Summary of calculated substitution energy and maximum gap near the Fermi level in point defects in crystals that contain titanium

For 12 point defects in crystals that contain titanium, the table gives the substitution energy and maximum gap near the Fermi level. These are calculated values, obtained with PBEsol in VASP 6.6.1.

| crystal | crystal structure | defect | substitution energy (eV) | max. gap near the Fermi level (eV) |
|---|---|---|---|---|
| TiSi3C4 | P-4m2 | Hf-doped, cell of 32 atoms | 0.336 | 0.86 |
| Sr2HfTiO6 | I4/m | Ni-doped, cell of 40 atoms | 8.063 | 1.16 |
| TiSiC2 | P3m1 | Ta-doped, cell of 48 atoms | 0.793 | 0.51 |
| HfTi3O8 | Cm | N-doped, cell of 36 atoms | 5.474 | 2.02 |
| Ba2HfTiO6 | Fm-3m | In-doped, cell of 40 atoms | 6.924 | 2.34 |
| ZrTi3O8 | Cm | N-doped, cell of 36 atoms | 4.957 | 1.31 |
| TiSiO4 | C2 | Zr-doped, cell of 36 atoms | -0.408 | 3.79 |
| ZrTi2Pb3O9 | Pm | Nb-doped, cell of 30 atoms | 1.520 | 2.16 |
| Mg2TiO4 | Imma | N-doped, cell of 28 atoms | 5.749 | 1.15 |
| TiBi2O5 | Cmc2_1 | S-doped, cell of 32 atoms | 2.704 | 2.48 |
| TiGeO3 | – | Al-doped, sheet, cell of 30 atoms | -2.136 | 1.73 |
| BaTiO3 | R3m | Na-doped, cell of 45 atoms | 4.760 | 2.24 |

Knowing the maximum gap near the Fermi level of a crystal here tells you little about its substitution energy.

All defects here are neutral. Their energies refer to atoms exchanged with the pure elements.